The table lists the volume per atom, basal-plane product of resistivity and mean free path, density and formation energy of 9 crystals of space group P4/mmm, calculated with r2SCAN+rVV10 in the unnamed code.

```
crystal   volume per atom (Å³)  basal-plane product of resistivity and mean free path (×10⁻¹⁶ Ω m²)  density (g/cm³)  formation energy (eV/atom)
Al3Cu2Ag                 14.08                                                                9.160            6.209                     −0.0971
Al3Ni2Ag                 13.08                                                                8.850            6.477                     −0.4571
Al3Co2Ag                 12.81                                                               14.995            6.627                     −0.3548
NbAlRh2                  14.32                                                                8.256            9.440                     −0.8306
AlCuRh2                  12.81                                                                8.611            9.604                     −0.5561
AlRh2W                   13.78                                                               13.390           12.549                     −0.6389
CoW                      12.75                                                                7.131           15.811                      0.1815
RhW                      14.51                                                                7.422           16.404                     −0.1581
IrW                      14.77                                                                7.524           21.143                     −0.2900
```

The basal-plane product of resistivity and mean free path ranges from 7.131 ×10⁻¹⁶ Ω m² for CoW to 14.995 ×10⁻¹⁶ Ω m² for Al3Co2Ag. Crystals with a higher density tend to have a smaller basal-plane product of resistivity and mean free path. A counterexample is Al3Co2Ag, whose density of 6.627 g/cm³ is higher than the 6.209 g/cm³ of Al3Cu2Ag, while its basal-plane product of resistivity and mean free path, 14.995 ×10⁻¹⁶ Ω m², is larger than the 9.160 ×10⁻¹⁶ Ω m² found for Al3Cu2Ag.